## Calculated defect formation energy, maximum shift of a host atom and outward shift of the neighbours of point defects in crystals that contain carbon

This table holds 12 point defects in crystals that contain carbon. Its columns give the defect formation energy, maximum shift of a host atom and outward shift of the neighbours. All values came from PBE calculations in VASP.

| crystal | crystal structure | defect | defect formation energy (eV) | max. shift of a host atom (Å) | mean outward shift of neighbours (Å) |
|---|---|---|---|---|---|
| ZrSiC2 | P3m1 | C vacancy (next to 4 Zr), cell of 31 atoms | 1.4 | 0.079 | -0.06 |
| Hf4CN3 | Pm-3m | C-on-N antisite, cell of 32 atoms | 1.3 | 0.027 | -0.02 |
| SiC | zinc blende | C vacancy, cell of 53 atoms | 3.9 | 0.022 | 0.02 |
| TiTaNb2C4 | P2/m | Nb-on-Ti antisite, cell of 32 atoms | 0.7 | 0.026 | 0.02 |
| Hf2TaC3 | I4/mmm | Hf vacancy, cell of 29 atoms | 7.3 | 0.118 | 0.07 |
| TiTaNbC3 | I4mm | C vacancy (next to 1 Nb, 4 Ta and 1 Ti), cell of 29 atoms | 0.4 | 0.096 | 0.08 |
| TiTaC2 | Pmm2 | Ti vacancy, cell of 31 atoms | 3.8 | 0.405 | 0.14 |
| TaWC2 | Pmm2 | Ta vacancy, cell of 31 atoms | 4.9 | 0.165 | 0.14 |
| MoSi4C5 | P3m1 | C vacancy (site 4 of 5), cell of 39 atoms | 2.3 | 0.645 | 0.20 |
| NbSiC2 | P6_3mc | Si vacancy, cell of 31 atoms | 4.0 | 0.261 | 0.21 |
| Si7C | Amm2 | Si-on-C antisite, cell of 32 atoms | -2.0 | 0.330 | 0.31 |
| Zn5TeC2 | P-62m | Te-on-C antisite, −2% biaxial strain in the (0001) plane, cell of 24 atoms | 0.5 | 1.111 | 0.44 |

We saw a tendency in the table. Where the outward shift of the neighbours was larger, the maximum shift of a host atom was mostly larger too. The C vacancy in SiC went against this. Its outward shift of the neighbours was larger than that of the C vacancy in ZrSiC2 (0.02 Å against -0.06 Å). Yet its maximum shift of a host atom was smaller: 0.022 Å against 0.079 Å. The Si vacancy in NbSiC2 was another exception. Its outward shift of the neighbours was larger than that of the Ti vacancy in TiTaC2 (0.21 Å against 0.14 Å). Yet its maximum shift of a host atom was smaller than that of the Ti vacancy in TiTaC2 (0.261 Å against 0.405 Å). The largest maximum shift of a host atom belonged to the Te-on-C antisite in Zn5TeC2. It came to 1.111 Å. The smallest belonged to the C vacancy in SiC, at 0.022 Å.